## Gap between filled and empty levels and change in volume per atom across point defects in crystals that contain titanium

For 9 point defects in crystals that contain titanium the table gives gap between filled and empty levels and change in volume per atom, each value calculated at the r2SCAN level with VASP.

```
crystal,crystal structure,defect,gap between filled and empty levels (eV),change in volume (%)
ZrTi2Pb3O9,Pm,11.1% N,0.000,5.29
Ba2TiPbO6,Fm-3m,"F-doped, cell of 30 atoms",0.000,2.47
Ba2HfTiO6,Amm2,"Ni-doped, cell of 40 atoms",0.999,-0.87
LaTiNO2,I2_12_12_1,25% Cl,0.000,14.62
TiO2,I4_1/amd,"Ag-doped, cell of 30 atoms",0.595,1.98
Ba2TiSnO6,Fm-3m,"Pb-doped, cell of 40 atoms",2.059,1.37
TiSiC2,R3m,12.5% P,0.000,7.41
Mg3Ti2O7,Cmc2_1,25% V,0.741,-0.79
Ti2N2O,Cmc2_1,"P-doped, cell of 30 atoms",0.934,1.50
```

If you split the table, the 3 crystals that contain barium come to a mean gap between filled and empty levels of 1.019 eV, and the rest to 0.378 eV. If you sort by gap between filled and empty levels, the changes in volume per atom tend to drop as you go, so a larger gap between filled and empty levels mostly goes with a smaller change in volume per atom. An exception is Pb-doped Ba2TiSnO6: its gap between filled and empty levels is larger than that of Ni-doped Ba2HfTiO6 (2.059 eV against 0.999 eV), yet its change in volume per atom is larger (1.37 % against -0.87 %).